Computed density and volume per atom of crystals of space group P6/mmm

VASP 6.6.1 was used to compute the density and volume per atom of 12 crystals of space group P6/mmm with LDA. The table collects the results. The mean atomic mass is simply worked out from the chemical formula, not from the calculations. Volumes from LDA tend to be a little too small. As a result, the densities come out slightly high.

| crystal | density (g/cm³) | volume per atom (Å³) | mean atomic mass (u) |
|---|---|---|---|
| Bi | 11.67 | 29.7 | 209 |
| NaHg2 | 10.60 | 22.1 | 141 |
| RhPb | 12.80 | 20.1 | 155 |
| Ge | 6.70 | 18.0 | 73 |
| LuSi2 | 7.49 | 17.1 | 77 |
| Ag | 10.95 | 16.4 | 108 |
| P | 3.75 | 13.7 | 31 |
| B2AsN | 4.04 | 11.4 | 28 |
| YbB2 | 9.85 | 10.9 | 65 |
| NbB2 | 7.09 | 8.9 | 38 |
| C | 2.28 | 8.8 | 12 |
| TiO2 | 5.33 | 8.3 | 27 |

In most cases, the crystal with the larger volume per atom also has the higher mean atomic mass. Ge and Ag go against the trend. The volume per atom is 18.0 Å³ for Ge and 16.4 Å³ for Ag. But the mean atomic mass is 73 u for Ge and 108 u for Ag, so it is lower for Ge. Likewise, compare P with YbB2. The volume per atom is 13.7 Å³ for P and 10.9 Å³ for YbB2. The mean atomic mass is 31 u for P and 65 u for YbB2. Here the crystal with the larger volume per atom has the mean atomic mass that is lower.